We calculate the volume per atom and orbital moment of the most magnetic element of 7 crystals of two elements. We use r2SCAN and run the calculations in the unnamed code. The table below shows the results. No calculation gives the mean atomic mass. We take it from the formula.

| crystal | structure | volume per atom (Å³) | orbital moment of the most magnetic element (μB) | mean atomic mass (u) |
|---|---|---|---|---|
| CrPt3 | Cu3Au type | 14.8 | 0.154 | 159.3 |
| CoPt2 | I4/mmm | 14.0 | 0.069 | 149.7 |
| CoPt7 | Fm-3m | 14.9 | 0.043 | 178.1 |
| CrPd3 | Cu3Au type | 14.7 | 0.035 | 92.8 |
| NiPt2 | I4/mmm | 13.9 | 0.020 | 149.6 |
| MnB2 | P6/mmm | 7.9 | 0.005 | 25.5 |
| MnNi | CsCl type | 12.4 | 0.002 | 56.8 |

At the top of the orbital moment of the most magnetic element scale stands CrPt3, with 0.154 μB. At the bottom stands MnNi, with 0.002 μB. The orbital moment of the most magnetic element and the mean atomic mass tend to rise together. A higher orbital moment of the most magnetic element usually goes with a higher mean atomic mass. An exception is CrPt3 against CoPt7. Its orbital moment of the most magnetic element is higher (0.154 μB against 0.043 μB), yet its mean atomic mass is lower (159.3 u against 178.1 u).